Screening of films that contain nitrogen by mean nearest-neighbour distance, ionisation energy, electron affinity and minimum direct gap

Using VASP 6.6.1 with PBEsol, we computed the mean nearest-neighbour distance, ionisation energy, electron affinity and minimum direct gap for a set of 14 films that contain nitrogen, listed in the table that follows.

| crystal | crystal structure | film | mean nearest-neighbour distance (Å) | ionisation energy (eV) | electron affinity (eV) | minimum direct gap (eV) |
|---|---|---|---|---|---|---|
| GaAl3N4(11-20) | P3m1 | 6.3 Å | 1.8325 | 5.9 | 3.391 | 2.5 |
| MgSnN2(11-20) | R3m | 3.4 Å | 1.9508 | 5.4 | 4.231 | 1.3 |
| Al5AsP2N2(11-20) | R3m | 5.4 Å | 2.1036 | 5.2 | 4.655 | 0.5 |
| Al2In2AsN3(010) | Cm | 5.3 Å | 1.9888 | 5.1 | 4.554 | 0.6 |
| Na2LiN3O6(010) | Imm2 | 5.1 Å | 1.5286 | 5.1 | 2.748 | 2.5 |
| ScAl3N4(010) | Cm | 4.8 Å | 1.8541 | 4.9 | 2.896 | 2.0 |
| CuSi2N3(110) | Cmc2_1 | 9.5 Å | 1.7352 | 4.7 | 2.554 | 2.2 |
| La2Si3N4O3(100) | P-42_1m | 3.9 Å | 1.7990 | 4.5 | 1.879 | 2.7 |
| AlBN2(11-20) | P3m1 | 12.8 Å | 1.5804 | 4.5 | 2.618 | 2.0 |
| ScInN2(010) | C2/m | 6.5 Å | 2.1210 | 4.4 | 4.095 | 0.3 |
| Sc3Al2N5(100) | C2/m | 8.8 Å | 1.9596 | 4.0 | 3.071 | 1.0 |
| Sc4InN5(110) | I4/mmm | 9.0 Å | 2.1877 | 3.9 | 3.079 | 0.8 |
| YSc4N5(100) | C2/m | 13.9 Å | 2.1429 | 3.8 | 3.605 | 0.2 |
| Y2ScInN4(11-20) | R-3m | 8.4 Å | 2.2183 | 3.4 | 2.854 | 0.6 |

The largest electron affinity belongs to Al5AsP2N2(11-20) and the smallest electron affinity to La2Si3N4O3(100), with 4.655 eV and 1.879 eV respectively. The minimum direct gap and the electron affinity pull in opposite directions. A larger minimum direct gap usually means a smaller electron affinity. Compare GaAl3N4(11-20) with Y2ScInN4(11-20): the minimum direct gap is larger for GaAl3N4(11-20) (2.5 eV against 0.6 eV), while the electron affinity is larger (3.391 eV against 2.854 eV).